The estimated Vickers hardness, volume per atom, formation energy and transverse speed of sound of 12 crystals that contain silicon appear in the table that follows. They come from calculations with PET-OMAD-S, carried out in UPET.

| crystal | structure | estimated Vickers hardness (GPa) | volume per atom (Å³) | formation energy (eV/atom) | transverse speed of sound (km/s) |
|---|---|---|---|---|---|
| Si5Sn | Imm2 | 5.99 | 22.03 | 0.07 | 3.5 |
| Si5Sn3 | P-43m | 4.69 | 24.98 | 0.13 | 2.7 |
| Si5Ge4Sn3C4 | P3m1 | 7.12 | 17.45 | 0.46 | 3.1 |
| SiGe11 | Cm | 6.10 | 22.52 | 0.00 | 2.8 |
| Si8Ge2SnC | C2 | 7.32 | 19.36 | 0.15 | 3.7 |
| Si2Ge3Sn | Cmc2_1 | 5.56 | 23.30 | 0.03 | 2.8 |
| Si3GeSn3 | Cm | 4.03 | 25.98 | 0.10 | 2.4 |
| Si7GeC2 | Cm | 10.30 | 15.72 | 0.14 | 4.7 |
| Si11Ge | C2 | 7.53 | 20.23 | 0.00 | 4.4 |
| SiSn8C | Imm2 | 2.51 | 28.64 | 0.36 | 1.7 |
| Si2Sn | P3m1 | 4.97 | 24.43 | 0.13 | 2.9 |
| Si4GeSn | C222_1 | 6.07 | 22.48 | 0.08 | 3.3 |

Of all the crystals listed, Si7GeC2 has the highest transverse speed of sound (4.7 km/s) and SiSn8C the lowest (1.7 km/s). Crystals with a higher transverse speed of sound tend, on the whole, to have a smaller volume per atom. Compare Si5Sn with Si5Ge4Sn3C4: Si5Sn has the higher transverse speed of sound, 3.5 km/s as against 3.1 km/s, and yet its volume per atom (22.03 Å³) is larger than that of Si5Ge4Sn3C4 (17.45 Å³). The 9 crystals that contain tin have a mean transverse speed of sound of 2.9 km/s, while the others average 4.0 km/s.